**Results for crystals of two elements: density of states near the Fermi level and electron mean free path at 300 K**

This table gives calculated values of the density of states near the Fermi level and electron mean free path at 300 K for 12 crystals of two elements. All calculations were carried out with r2SCAN in the unnamed plane-wave code.

```
crystal           DOS within 0.2 eV of the Fermi level (states/eV per atom)  electron mean free path at 300 K (nm)
Cu2Rh (Immm)                                                           1.02                                   9.48
TiAl (P-3m1)                                                           0.71                                   3.19
Mo3N (P6_322)                                                          0.64                                   1.82
Pt3Re (I4/mmm)                                                         0.63                                   7.66
LaS (rock salt)                                                        0.55                                   6.47
TiGe (Cmcm)                                                            0.48                                   6.16
ScAl (CsCl type)                                                       0.37                                  13.56
Ta3Ir (Pm-3n)                                                          0.35                                  11.89
Al2Ru (P4/mmm)                                                         0.34                                  14.06
CuAu3 (Pmm2)                                                           0.30                                  18.41
InCu5 (R32)                                                            0.28                                  21.04
AlAg5 (P-62m)                                                          0.25                                  23.80
```

There is a general tendency for the density of states near the Fermi level to fall as the electron mean free path at 300 K rises: a longer electron mean free path at 300 K mostly goes with a lower density of states near the Fermi level. Cu2Rh and TiGe go against this tendency. The electron mean free path at 300 K is longer for Cu2Rh (9.48 nm) than for TiGe (6.16 nm), whereas the density of states near the Fermi level of Cu2Rh, 1.02 states/eV per atom, is higher than that of TiGe, 0.48 states/eV per atom. Cu2Rh has the highest density of states near the Fermi level in the table, at 1.02 states/eV per atom, whereas the lowest density of states near the Fermi level belongs to AlAg5, at 0.25 states/eV per atom.